Calculated volume per atom, c-axis product of resistivity and mean free path and c-axis Drude plasma energy of crystals of space group I4/mmm that contain germanium

This table holds calculated volume per atom, c-axis product of resistivity and mean free path and c-axis Drude plasma energy for 8 crystals of space group I4/mmm that contain germanium. The method was PBE, and the program was VASP.

```
crystal   volume per atom (Å³)  c-axis product of resistivity and mean free path (×10⁻¹⁶ Ω m²)  c-axis Drude plasma energy (eV)
MoGe2                   15.399                                                            22.1                              3.0
Ru2Ge3                  14.905                                                            17.6                              3.6
CaPd2Ge2                19.312                                                            11.6                              5.7
Sc2Ge2B                 19.085                                                            10.6                              5.0
LaRu2Ge2                19.063                                                             9.9                              5.2
LaNi2Ge2                17.638                                                             9.7                              5.2
LaFe2Ge2                17.392                                                             9.4                              4.2
LaCo2Ge2                17.266                                                             9.3                              4.8
```

A larger volume per atom usually goes with a higher c-axis Drude plasma energy in this table. Not all pairs follow the trend. Sc2Ge2B has a larger volume per atom than LaNi2Ge2 (19.085 Å³ vs. 17.638 Å³). Its c-axis Drude plasma energy is lower, though: 5.0 eV vs. 5.2 eV. Of all entries, CaPd2Ge2 shows the largest volume per atom, 19.312 Å³. At the other end is Ru2Ge3, with 14.905 Å³. PBE usually gives volumes slightly larger than measured ones. Densities therefore come out slightly too low.